Crystals of three elements: onset of strong absorption, reflectance at 589 nm and median optical transition energy

The table lists 11 crystals of three elements with their onset of strong absorption, reflectance at 589 nm and median optical transition energy. All values were calculated with TASK in VASP 6.6.1. The structures were relaxed beforehand with r2SCAN.

```
crystal                    onset of absorption above 10 per μm (eV)  reflectance at 589 nm (%)  median optical transition energy (eV)
BaSnO3 (cubic perovskite)                                      6.29                      10.36                                 10.768
LaAlO3 (R-3c)                                                  5.92                      10.74                                 10.832
Ta2ZnO6 (P4_2/mnm)                                             4.57                      13.78                                  8.576
Ti3Bi4O12 (I4/mmm)                                             4.21                      18.77                                  6.891
Ba3PdO4 (I4/mmm)                                               3.80                      14.23                                  7.981
PbTiO3 (cubic perovskite)                                      3.42                      20.83                                  6.589
LaSeO (Cmce)                                                   2.98                      20.60                                  6.932
W3MoO12 (I4mm)                                                 2.45                      23.19                                  5.469
PdPb3O4 (I4/mmm)                                               1.88                      36.99                                  3.920
TiPbS3 (cubic perovskite)                                      1.19                      50.95                                  2.446
Mn3MoO6 (R-3)                                                  0.84                      17.09                                  1.486
```

The reflectance at 589 nm ranges from 10.36 % for BaSnO3 to 50.95 % for TiPbS3. Compare the median optical transition energy with the reflectance at 589 nm. In most cases the crystal whose median optical transition energy is higher has the lower reflectance at 589 nm. PbTiO3 and Mn3MoO6 break the pattern. With 6.589 eV against 1.486 eV, PbTiO3 has the higher median optical transition energy. Its reflectance at 589 nm of 20.83 % is higher than the 17.09 % of Mn3MoO6. For the 3 crystals that contain lead, the reflectance at 589 nm averages 36.26 %. For all the others it averages 16.09 %.